This table holds minimum direct gap, formation energy and mean nearest-neighbour distance of 16 crystals of three elements, all worked out by calculation in the unnamed plane-wave code with r2SCAN.

| crystal | structure | minimum direct gap (eV) | formation energy (eV/atom) | mean nearest-neighbour distance (Å) |
|---|---|---|---|---|
| SiCO4 | P-3m1 | 2.383 | −1.487 | 1.451 |
| SiGeO4 | P6_3mc | 5.127 | −2.305 | 1.621 |
| SnPN3 | Amm2 | 2.041 | −0.092 | 1.721 |
| AlGaO3 | R-3 | 5.126 | −2.686 | 1.877 |
| Si7SnC8 | R3m | 2.448 | −0.140 | 1.893 |
| YAl3O6 | R3 | 5.892 | −3.368 | 1.903 |
| Si4SnC5 | Cm | 1.700 | −0.084 | 1.904 |
| Ga5In3N8 | P3m1 | 0.742 | −0.366 | 1.975 |
| Zr3TiO8 | Pmm2 | 3.196 | −3.564 | 1.995 |
| Ag6TeO6 | R-3 | 0.975 | −0.481 | 2.053 |
| Y2AlN3 | C2/m | 1.048 | −1.477 | 2.174 |
| Zr2SN2 | P6_3/mmc | 1.973 | −1.997 | 2.273 |
| LaY3O6 | P3m1 | 4.789 | −3.768 | 2.312 |
| LiCuS | P4_2/mmc | 0.774 | −0.835 | 2.407 |
| Al4GaAs5 | I-4 | 2.282 | −0.597 | 2.457 |
| CaLa2S4 | I-42d | 2.590 | −2.511 | 2.885 |

The formation energy ranges from −3.768 eV/atom for LaY3O6 to −0.084 eV/atom for Si4SnC5. A higher formation energy tends to go with a smaller minimum direct gap, though not in every case.

SnPN3 and LiCuS are an exception. The formation energy of SnPN3, −0.092 eV/atom, exceeds that of LiCuS, −0.835 eV/atom, yet the minimum direct gap of SnPN3 is larger: 2.041 eV against 0.774 eV. The 3 crystals that contain tin have a mean formation energy of −0.105 eV/atom. The others average −1.957 eV/atom.